## Crystals that contain lutetium and their band gap and volume per atom

This table collects band gap and volume per atom for 10 crystals that contain lutetium, each calculated with r2SCAN+rVV10 in VASP.

| crystal | structure | band gap (eV) | volume per atom (Å³) |
|---|---|---|---|
| LuTl3 | Cu3Au type | 0.000 | 25.362 |
| LuS | rock salt | 0.000 | 19.180 |
| LaLuO3 | P6_3/mmc | 3.598 | 16.058 |
| LuIn2Bi2As | P-6m2 | 0.000 | 36.382 |
| LuSc3N4 | P-43m | 2.639 | 15.003 |
| Lu2Ge2O5 | P-3m1 | 0.732 | 13.938 |
| Lu2Pd2Pb | P4/mbm | 0.000 | 21.122 |
| Lu2MgIn | Heusler | 0.000 | 24.424 |
| Lu3ScSb4 | Pm-3m | 0.000 | 27.178 |
| KLuS2 | R-3m | 2.628 | 24.376 |

As a rule, the entries with a larger volume per atom are those with a smaller band gap. The trend does not hold for LaLuO3 and Lu2Ge2O5. Although the volume per atom of LaLuO3 is larger (16.058 Å³ versus 13.938 Å³), its band gap is larger (3.598 eV versus 0.732 eV).